## Worked example: elastic constant C12, Debye temperature, Poisson's ratio and elastic constant C44 for crystals that contain lead

This exercise uses calculated data for 9 crystals that contain lead. The table gives elastic constant C12, Debye temperature, Poisson's ratio and elastic constant C44, obtained with MACE-MPA-0 in MACE 0.3.16.

```
crystal      structure  C12 (GPa)  elastic Debye temperature (K)  Poisson's ratio  C44 (GPa)
SrTi2PbO6        Fm-3m      114.5                          551.6           0.2656     101.99
Ba4Hf5PbO15     P4/mmm       93.7                          448.5           0.2584      86.00
SrHf2PbO6        Fm-3m       92.9                          445.3           0.2705      79.10
KBaNbPbO6        F-43m       69.2                          455.0           0.2577      65.57
LaIrPb2O6          R-3       63.5                          225.9           0.3559      34.11
Li4ZnRh2Pb         R3m       45.5                          249.8           0.3397      18.37
Au2PbO4         I4_1/a       37.0                          235.9           0.2871      32.90
Ga4SiPb            R3m       34.1                          119.3           0.4258      13.74
SiSn2Pb            R3m       31.9                          143.6           0.3689       8.04
```

Of all the crystals, SrTi2PbO6 has the highest elastic constant C12, with 114.5 GPa. At the other end stands SiSn2Pb, with 31.9 GPa. Compare any two crystals in the table. In most cases, the one with the higher elastic constant C12 also has the higher elastic constant C44.

An exception to the trend: Li4ZnRh2Pb has a higher elastic constant C12 than Au2PbO4 (45.5 GPa against 37.0 GPa), but a lower elastic constant C44 (18.37 GPa against 32.90 GPa). Of the crystals in the table, 6 contain oxygen. Their average elastic constant C12 is 78.5 GPa. For the remaining crystals the average is 37.2 GPa.